### Computed density, volume per atom and formation energy of crystals of space group I4_1/amd

For 7 crystals of space group I4_1/amd I ran MACE-MPA-0 calculations in MACE. The table gives the resulting density, volume per atom and formation energy.

```
crystal  density (g/cm³)  volume per atom (Å³)  formation energy (eV/atom)
IrO2               9.653                  12.9                     -0.6882
ScInN2             6.371                  12.2                     -0.8155
TiB2               4.569                   8.4                     -1.0255
RuO2               5.890                  12.5                     -0.9901
TiTa              10.909                  17.4                      0.0653
SnSiO4             5.320                  11.0                     -2.2309
MgCuO2             4.952                  10.0                     -1.6946
```

The density and the volume per atom tend to rise together in this table. Compare ScInN2 and RuO2. The density of ScInN2 is higher (6.371 g/cm³ against 5.890 g/cm³), but its volume per atom, 12.2 Å³, is smaller than that of RuO2, 12.5 Å³. The relation used: density equals mean atomic mass (u) divided by volume per atom (Å³), times 1.6605 for g/cm³. TiTa has the largest volume per atom in the table, 17.4 Å³. TiB2 has the smallest, 8.4 Å³.